Calculated elastic constant C11, elastic constant C13, elastic constant C44 and minimum optical phonon frequency of crystals of two elements

We calculate the elastic constant C11, elastic constant C13, elastic constant C44 and minimum optical phonon frequency of 12 crystals of two elements with PET-OMat-S, using UPET 0.3.1, and collect the results in the table below.

| crystal | C11 (GPa) | C13 (GPa) | C44 (GPa) | min. optical phonon at Γ (cm⁻¹) |
|---|---|---|---|---|
| Mn3Pd (P-6m2) | 135.89 | -22.00 | 70 | 94.9 |
| LiCu2 (CdI2 type) | 150.30 | 42.10 | 21 | 80.8 |
| Ni3Pb2 (R-3m) | 148.33 | 59.66 | 35 | 61.1 |
| Zr7V (P-6m2) | 114.90 | 66.71 | 28 | 32.6 |
| Cr3In2 (R-3m) | 97.96 | 72.54 | 28 | 77.9 |
| Co7Ir3 (P3m1) | 376.47 | 104.47 | 91 | 38.5 |
| TaAl (P4/mmm) | 333.45 | 108.51 | 99 | 213.8 |
| HfN (NiAs type) | 459.87 | 117.69 | 119 | 120.7 |
| Fe2Pd3 (I4/mmm) | 144.21 | 144.70 | 75 | 96.7 |
| TiTa6 (R-3) | 221.94 | 150.41 | 29 | 60.7 |
| Ni2Mo (I4/mmm) | 190.32 | 172.97 | 114 | 176.5 |
| MoN (NiAs type) | 495.68 | 233.15 | 133 | 155.6 |

In most cases, a higher elastic constant C44 goes together with a higher minimum optical phonon frequency. Compare Co7Ir3 with LiCu2: Co7Ir3 has the higher elastic constant C44, 91 GPa against 21 GPa, while its minimum optical phonon frequency of 38.5 cm⁻¹ is lower than the 80.8 cm⁻¹ of LiCu2.

We see the same break for HfN compared with TaAl. The elastic constant C44 of HfN is higher, at 119 GPa against 99 GPa for TaAl, while its minimum optical phonon frequency is lower, at 120.7 cm⁻¹ against 213.8 cm⁻¹. At the top of the range for minimum optical phonon frequency stands TaAl with 213.8 cm⁻¹. At the bottom stands Zr7V with 32.6 cm⁻¹.